This table gives mean nearest-neighbour distance, Young's modulus, elastic constant C13 and elastic constant C12 for 12 crystals of space group P4/mmm that contain oxygen. None of these values are measured. They come from CHGNet 0.3.0 calculations carried out in the chgnet package.

| crystal | mean nearest-neighbour distance (Å) | Young's modulus (GPa) | C13 (GPa) | C12 (GPa) |
|---|---|---|---|---|
| La2ScAlO6 | 2.09 | 197 | 124.01 | 139 |
| SrTiFe2O6 | 2.03 | 192 | 112.00 | 147 |
| TiAg2MoO6 | 2.07 | 165 | 98.75 | 102 |
| KScSn2O6 | 2.17 | 95 | 90.83 | 80 |
| Sr2NbSnO6 | 2.22 | 155 | 90.10 | 93 |
| Ba2NbFeO6 | 2.18 | 161 | 82.98 | 90 |
| BaCoCO2 | 2.14 | 148 | 64.86 | 105 |
| BaSnSO2 | 2.39 | 99 | 54.72 | 101 |
| BaHfSO2 | 2.39 | 122 | 38.79 | 136 |
| MoTeO6 | 1.92 | 239 | 27.55 | 187 |
| CrReO6 | 1.86 | 205 | 25.53 | 44 |
| MoTe2O9 | 1.92 | 245 | 16.05 | 15 |

Crystals with a higher Young's modulus mostly have a smaller mean nearest-neighbour distance, though this is a tendency and not a strict rule. Sr2NbSnO6 and KScSn2O6 go against this trend. Sr2NbSnO6 has the higher Young's modulus of the two (155 GPa against 95 GPa), yet its mean nearest-neighbour distance (2.22 Å) is larger than that of KScSn2O6 (2.17 Å). MoTe2O9 has the highest Young's modulus in the table (245 GPa), and KScSn2O6 the lowest (95 GPa).